# Crystals that contain boron: band gaps

Calculated values of band gaps for 10 crystals that contain boron are collected in the table. The calculations used HSE03 in the unnamed code. All structures come from an earlier relaxation with rVV10, a different method. The mean atomic mass is not a result of the calculations but follows directly from the formula.

\begin{tabular}{lrr}
\hline
crystal & band gap (eV) & mean atomic mass (u) \\
\hline
BSbN2 (Amm2) & 0.00 & 40.1 \\
BAs (Fmm2) & 0.33 & 42.9 \\
GaB3Sb2N2 (Pmm2) & 0.00 & 46.7 \\
AlB5N6 (P-62m) & 4.86 & 13.8 \\
BN (Fmm2) & 4.46 & 12.4 \\
GaB3As2N2 (Pmm2) & 0.61 & 35.0 \\
AlB5P6 (P-62m) & 0.78 & 22.2 \\
AlBN2 (Amm2) & 3.60 & 16.5 \\
AlB5As6 (P-62m) & 0.73 & 44.2 \\
BN (P6\_3/mmc) & 4.65 & 12.4 \\
\hline
\end{tabular}

On the whole, the crystals with a larger band gap are those with a lower mean atomic mass, with some exceptions. AlB5As6 runs against this: its band gap is larger than that of BSbN2 (0.73 eV against 0.00 eV), yet its mean atomic mass, 44.2 u, is higher than the 40.1 u of BSbN2. The 3 crystals that contain arsenic have a mean band gap of 0.56 eV, the others one of 2.62 eV.